Point defects in crystals that contain nitrogen: change in volume per atom and distance to the site's neighbours

Table lists 10 point defects in crystals that contain nitrogen with change in volume per atom and distance to the site's neighbours, calculated with CHGNet 0.3.0 in the chgnet package.

\begin{tabular}{lrrrr}
\hline
crystal & crystal structure & defect & change in volume (\%) & mean distance to neighbours (Å) \\
\hline
YAl2InN4 & P3m1 & Si-doped, +3\% biaxial strain in the (0001) plane, cell of 32 atoms & -0.56 & 1.85 \\
Ge2SiN4 & R3m & 6.25\% C & 0.79 & 1.96 \\
Ti3NbAl2N2 & P3m1 & Mn-doped, cell of 32 atoms & -1.19 & 2.02 \\
Al5In3N8 & Pm & Zn-doped, cell of 32 atoms & -1.34 & 2.07 \\
AlGaIn2N4 & Pm & C-doped, cell of 32 atoms & 0.60 & 2.09 \\
Sc5Al2N7 & I-4m2 & 7.14\% C & 1.10 & 2.09 \\
Sc2AlN3 & Immm & 16.7\% C & 2.75 & 2.20 \\
HfTiCN & R-3m & 25\% B & 1.55 & 2.33 \\
Ga2AsN & R3m & 25\% Te & 3.41 & 2.71 \\
Hf4N3 & I4/mmm & 5\% Bi & 2.23 & 2.73 \\
\hline
\end{tabular}

In most rows a larger distance to the site's neighbours goes with a larger change in volume per atom. Zn-doped Al5In3N8 vs Si-doped YAl2InN4: the distance to the site's neighbours of Zn-doped Al5In3N8 is larger (2.07 Å vs 1.85 Å), its change in volume per atom smaller (-1.34 % vs -0.56 %). Contrary to the trend.